The table below lists the defect formation energy and gap between filled and empty levels of 9 point defects in crystals that contain germanium. All values were calculated with r2SCAN in VASP 6.6.1.

```
crystal,crystal structure,defect,defect formation energy (eV),gap between filled and empty levels (eV)
SiGe4,C2/m,"Si-on-Ge antisite (site 3 of 4), cell of 30 atoms",0.04,0.671
Ge6Te5Se,Cm,"Ge vacancy (site 2 of 6), cell of 35 atoms",0.44,0.000
Si3Ge3N8,P31c,"Si vacancy, cell of 27 atoms",11.68,0.518
Si3GeO8,C2,"Si vacancy (site 1 of 2), cell of 23 atoms",16.04,1.506
Si3Ge,P3m1,"Si vacancy (site 6 of 12), cell of 47 atoms",3.81,0.000
CdAg2GeTe4,I-4,"Ge-on-Cd antisite, cell of 32 atoms",1.78,0.165
SiGe3O8,C2/m,"Ge-on-Si antisite, cell of 48 atoms",3.14,3.156
SiGe2Sn3N8,Imm2,"Sn vacancy (4-fold site), cell of 27 atoms",7.81,0.060
Li2GePbS4,I-42m,"Li vacancy, cell of 31 atoms",3.65,0.000
```

The defect formation energy and the gap between filled and empty levels show no clear relation in this table. The 6 crystals that contain silicon have a mean gap between filled and empty levels of 0.985 eV. The others average 0.055 eV.

All defects considered here carry no charge. Their energies are given for exchange of atoms with the pure elements.